### Crystals that contain tin: elastic constant C44 and elastic constant C33

Consider 8 crystals that contain tin. For each of them, elastic constant C44 and elastic constant C33 were calculated with PET-OMat-S, using UPET 0.3.1, and the results are collected in the table.

| crystal | structure | C44 (GPa) | C33 (GPa) |
|---|---|---|---|
| Al2AgSn2Sb | P-6m2 | 12.73 | 48.2 |
| Cu2SnSb | P-6m2 | 33.06 | 113.8 |
| VGaSnC | P3m1 | 32.59 | 152.4 |
| AgSn3 | I4/mmm | 5.23 | 58.9 |
| ZrSn3Se8 | R-3m | 18.35 | 63.6 |
| NiCuSnBi | P3m1 | 42.58 | 126.5 |
| SrFe2SnO6 | P4/mmm | 80.02 | 225.9 |
| CdSnPN | P3m1 | 20.80 | 127.6 |

The elastic constant C44 ranges from 5.23 GPa for AgSn3 up to 80.02 GPa for SrFe2SnO6. As a rule, though not without exceptions, a higher elastic constant C44 goes together with a higher elastic constant C33 in this table. Cu2SnSb runs against this trend. Its elastic constant C44 is higher than that of CdSnPN (33.06 GPa against 20.80 GPa), yet its elastic constant C33 is lower (113.8 GPa against 127.6 GPa).